Films that contain oxygen: calculated ionisation energy, minimum direct gap, electron affinity and surface energy

For 11 films that contain oxygen, the table reports ionisation energy, minimum direct gap, electron affinity and surface energy as obtained from calculations with PBE+D3. These calculations were carried out in SIESTA 5.4.2.

```
crystal	crystal structure	film	ionisation energy (eV)	minimum direct gap (eV)	electron affinity (eV)	surface energy (J/m²)
CdSO4(100)	Pmn2_1	9.9 Å	7.4	3.02	4.82	0.635
La2O3(0001)	P-3m1	6.0 Å	5.5	4.11	1.46	1.021
CdO(110)	zinc blende	9.0 Å	5.6	0.64	4.98	1.050
In2O3(0001)	R-3c	7.3 Å	6.9	1.60	5.29	1.255
LaSbO4(001)	Pbcn	7.7 Å	6.2	1.84	4.32	1.317
ZnO(10-10)	wurtzite	11.2 Å	5.9	1.11	4.79	1.365
MgO(001)	rock salt	12.6 Å	5.1	3.96	1.14	1.406
SnSiO4(010)	Cmmm	9.7 Å	7.0	0.99	6.04	1.495
GeO2(0001)	P3_221	5.7 Å	8.0	1.84	6.25	1.707
ZnSnO3(10-11)	R-3	8.9 Å	6.5	1.08	5.48	1.965
SiO2(0001)	P3_121	5.4 Å	8.3	3.56	4.89	2.541
```

- In most cases, a larger electron affinity goes with a higher ionisation energy.
- SnSiO4(010) runs against this tendency when compared with SiO2(0001). Its electron affinity is larger, with 6.04 eV as opposed to 4.89 eV. Its ionisation energy, however, is lower, with 7.0 eV as opposed to 8.3 eV.
- Of the crystals listed, GeO2(0001) has the largest electron affinity, at 6.25 eV. The smallest electron affinity belongs to MgO(001), at 1.14 eV.